### Crystals that contain lithium: volume per atom and density

PET-OMat-S calculations in UPET gave the volume per atom and density listed here for 10 crystals that contain lithium. Mean atomic mass comes from the formula, not from the calculations.

| crystal | mean atomic mass (u) | volume per atom (Å³) | density (g/cm³) |
|---|---|---|---|
| Rb2LiSbI6 (Fm-3m) | 106.1 | 43.6 | 4.044 |
| LiYTe2 (R3m) | 87.8 | 37.6 | 3.874 |
| LiAg3 (Cu3Au type) | 82.6 | 17.0 | 8.049 |
| K2LiSbCl6 (Fm-3m) | 42.0 | 28.4 | 2.456 |
| Li2MgSiGe2 (R3m) | 35.3 | 19.2 | 3.055 |
| Li4AgCl5 (Immm) | 31.3 | 18.3 | 2.832 |
| LiMg2Zn (Heusler) | 30.2 | 18.1 | 2.777 |
| NaLiC2 (Imm2) | 13.5 | 15.6 | 1.435 |
| Li9Al4 (C2/m) | 13.1 | 16.5 | 1.319 |
| Li3Si (Cu3Au type) | 12.2 | 15.0 | 1.356 |

The largest volume per atom belongs to Rb2LiSbI6 (43.6 Å³), the smallest to Li3Si (15.0 Å³). The mean atomic mass mostly rises with the volume per atom: a larger volume per atom tends to come with a higher mean atomic mass. The trend fails for Li2MgSiGe2 against LiAg3. With the larger volume per atom (19.2 Å³ against 17.0 Å³), Li2MgSiGe2 has the lower mean atomic mass (35.3 u against 82.6 u). Whether every crystal here can be made is not shown by such calculations, and some exist only on paper.